# Films that contain silver: minimum direct gap and electron affinity

We calculated the minimum direct gap and electron affinity of 9 films that contain silver with PBEsol, using GPAW. The results are shown in the table below. Before these calculations, the crystal structures had been relaxed with PBE.

| crystal | crystal structure | film | minimum direct gap (eV) | electron affinity (eV) |
|---|---|---|---|---|
| AgIO4(110) | I-42m | 14.7 Å | 0.6 | 6.4 |
| NaAgSe(110) | – | 10 Å, Ag at the surface | 0.5 | 5.1 |
| LiAg3Cl4(100) | C2/m | 12.8 Å | 1.6 | 4.5 |
| AgInTe2(100) | P-42_1m | 14.7 Å | 0.8 | 4.3 |
| AlAgSeS(010) | Cc | 12.5 Å | 1.7 | 4.2 |
| CuAgBr2(11-20) | P3m1 | 8.3 Å | 1.2 | 4.1 |
| BaAg2S2(10-11) | P-3m1 | 13.5 Å | 0.8 | 4.0 |
| Tl2Ag2AsCl(100) | Pmn2_1 | 9.2 Å | 0.6 | 3.8 |
| SrAgSeF(100) | P4/nmm | 10.5 Å | 0.6 | 3.2 |

Of all the crystals in the table, AlAgSeS(010) has the largest minimum direct gap, at 1.7 eV, and NaAgSe(110) has the smallest minimum direct gap, at 0.5 eV. If we compare the electron affinity with the minimum direct gap, no clear pattern appears. Knowing one of them here does not tell us much about the other.